**Calculated density and volume per atom for crystals that contain silicon**

Calculated with PBE in CP2K 2026.2: density and volume per atom of 9 crystals that contain silicon. No calculation went into the mean atomic mass. It is taken from the formula.

| crystal | structure | density (g/cm³) | mean atomic mass (u) | volume per atom (Å³) |
|---|---|---|---|---|
| Ti4SiGe3 | Pmm2 | 5.1 | 54.68 | 18.0 |
| CdCu2SiTe4 | I-42m | 5.5 | 97.25 | 29.4 |
| HfTaSi4 | F222 | 8.5 | 78.63 | 15.4 |
| Ti2SiGe3 | C222 | 6.0 | 56.95 | 15.8 |
| Si2Pb | P3m1 | 5.6 | 87.79 | 26.3 |
| Si3GeSn4 | Pmm2 | 4.6 | 78.97 | 28.6 |
| HfTiSi2 | Pmn2_1 | 7.3 | 70.63 | 16.1 |
| Si2Ge4SnPb | Pm | 5.3 | 84.07 | 26.5 |
| PtSi | Pmma | 12.6 | 111.58 | 14.7 |

The density ranges from 4.6 g/cm³ for Si3GeSn4 to 12.6 g/cm³ for PtSi. Sorting by density brings out an inverse trend. A higher density generally means a smaller volume per atom. Against the trend, CdCu2SiTe4 has a higher density than Ti4SiGe3, 5.5 g/cm³ against 5.1 g/cm³, and a volume per atom that is larger, 29.4 Å³ against 18.0 Å³. Mean atomic mass decides it. For CdCu2SiTe4 it is 97.25 u, for Ti4SiGe3 only 54.68 u. Because density is mean atomic mass over volume per atom, CdCu2SiTe4 ends up denser than Ti4SiGe3 in spite of its larger volume per atom. Averaged over the 4 crystals that contain germanium, the density comes to 5.2 g/cm³. Over the others it comes to 7.9 g/cm³.